**Comparison of shear modulus and mean nearest-neighbour distance across crystals of four elements**

For 7 crystals of four elements, the shear modulus and mean nearest-neighbour distance were calculated with PET-OMat-S, using UPET 0.3.1, and the results are collected in the following table.

| crystal | structure | shear modulus (GPa) | mean nearest-neighbour distance (Å) |
|---|---|---|---|
| LaZrGa2Pb2 | Amm2 | 29.7 | 2.95 |
| ZnFeRuGe | I4/mmm | 42.9 | 2.52 |
| Ti4Al3Si4Ge | C2 | 64.1 | 2.59 |
| K2TaBiO6 | P4/mmm | 90.7 | 2.21 |
| TiAl2Co2W | C222_1 | 99.3 | 2.51 |
| Al4NiRhRu2 | Pmm2 | 108.0 | 2.54 |
| Ta3Nb3C2N4 | C2 | 157.2 | 2.11 |

Crystals with a higher shear modulus are generally found to have a smaller mean nearest-neighbour distance, although the trend is not followed in every case. If Al4NiRhRu2 is compared with K2TaBiO6, the tendency is seen to be reversed. The shear modulus of Al4NiRhRu2 (108.0 GPa) is higher than that of K2TaBiO6 (90.7 GPa), whereas its mean nearest-neighbour distance (2.54 Å) is larger than that of K2TaBiO6 (2.21 Å). Of the crystals listed, LaZrGa2Pb2 has the largest mean nearest-neighbour distance (2.95 Å), while Ta3Nb3C2N4 has the smallest mean nearest-neighbour distance (2.11 Å).